Calculated values of mean nearest-neighbour distance and work function are given for 13 films with (110) faces. All calculations were carried out in SIESTA at the PBEsol level.

| crystal | crystal structure | film | mean nearest-neighbour distance (Å) | work function (eV) |
|---|---|---|---|---|
| LuAu(110) | CsCl type | 7.4 Å | 2.93 | 3.039 |
| ScAg(110) | – | 7 Å, Sc at the surface | 2.86 | 3.083 |
| La2Au3Pd(110) | – | 8 Å, Pd at the surface | 2.76 | 3.137 |
| PtSn4(110) | Ccce | 11.2 Å | 2.73 | 4.062 |
| ZrHfRu2(110) | – | 9 Å, Zr at the surface | 2.72 | 3.923 |
| HfRu(110) | – | 9 Å, Hf at the surface | 2.69 | 4.138 |
| TiZn(110) | CsCl type | 8.8 Å | 2.68 | 4.054 |
| ScInCu2(110) | Heusler | 4.5 Å | 2.66 | 3.883 |
| AgRu3(110) | P4/mmm | 7.6 Å | 2.59 | 4.622 |
| Al3Cu5Sn2(110) | – | 10 Å, Sn at the surface | 2.57 | 3.986 |
| TaAlNiRu(110) | P4mm | 6.3 Å | 2.54 | 4.375 |
| CoPt(110) | – | 8 Å, Co at the surface | 2.53 | 5.065 |
| Al2NiRh(110) | P4/mmm | 8.4 Å | 2.47 | 4.705 |

Crystals with a larger work function tend to have a smaller mean nearest-neighbour distance. An exception to this tendency is PtSn4(110): its work function is larger than that of ScInCu2(110) (4.062 eV against 3.883 eV), yet its mean nearest-neighbour distance is larger (2.73 Å against 2.66 Å). Likewise, a larger work function is obtained for HfRu(110) than for Al3Cu5Sn2(110) (4.138 eV against 3.986 eV), while the mean nearest-neighbour distance of HfRu(110), at 2.69 Å, is larger than the 2.57 Å computed for Al3Cu5Sn2(110).